**The density, density of states near the Fermi level and volume per atom of crystals that contain rhodium**

The table lists the density, density of states near the Fermi level and volume per atom of 9 crystals that contain rhodium. All values were calculated with PBE in CP2K 2026.2.

```
crystal     structure  density (g/cm³)  DOS within 0.2 eV of the Fermi level (states/eV per atom)  volume per atom (Å³)
CoRh          WC type           10.412                                                      1.023                  12.9
Al2CuRh          P2/m            6.540                                                      0.345                  14.0
AlCuPtRh        F-43m           11.287                                                      0.748                  14.3
HfAlCoRh         P4mm           10.415                                                      0.563                  14.6
Ti3AlRh4        Im-3m            8.228                                                      1.250                  14.7
Ta3Rh      Cu3Au type           15.537                                                      1.154                  17.3
RhSn           P6/mmm            9.048                                                      0.332                  20.3
CdRh        NiAs type            8.626                                                      0.811                  20.7
LaInRh2Pb        I4mm            9.345                                                      0.611                  23.7
```

Knowing the density of states near the Fermi level of a crystal in this table says little about its density. Ti3AlRh4 has the highest density of states near the Fermi level in the table, at 1.250 states/eV per atom. RhSn has the lowest, at 0.332 states/eV per atom.